**Mean nearest-neighbour distance and maximum zone-centre phonon frequency without LO shift of crystals of space group Cm**

Below are the mean nearest-neighbour distance and maximum zone-centre phonon frequency without LO shift of 7 crystals of space group Cm. They were calculated with MACE, using MACE-MPA-0.

```
crystal        mean nearest-neighbour distance (Å)  max. phonon at Γ, no LO shift (cm⁻¹)
Ga5InP6                                      2.397                                 359.9
Al3B3Bi2SbAs3                                2.254                                 380.0
NiSnBi2O6                                    2.050                                 631.0
MgZn4O5                                      1.996                                 532.8
Ca3Ti2SnO9                                   1.990                                 789.0
Ti3NbO8                                      1.895                                 706.3
Sc2InBN4                                     1.841                                 877.9
```

The calculated mean nearest-neighbour distance was largest for Ga5InP6 (2.397 Å) and smallest for Sc2InBN4 (1.841 Å). A higher maximum zone-centre phonon frequency without LO shift generally went together with a smaller mean nearest-neighbour distance. NiSnBi2O6 and MgZn4O5 did not follow this tendency. NiSnBi2O6 had the higher maximum zone-centre phonon frequency without LO shift of the two (631.0 cm⁻¹ against 532.8 cm⁻¹), but its mean nearest-neighbour distance of 2.050 Å was larger than the 1.996 Å of MgZn4O5.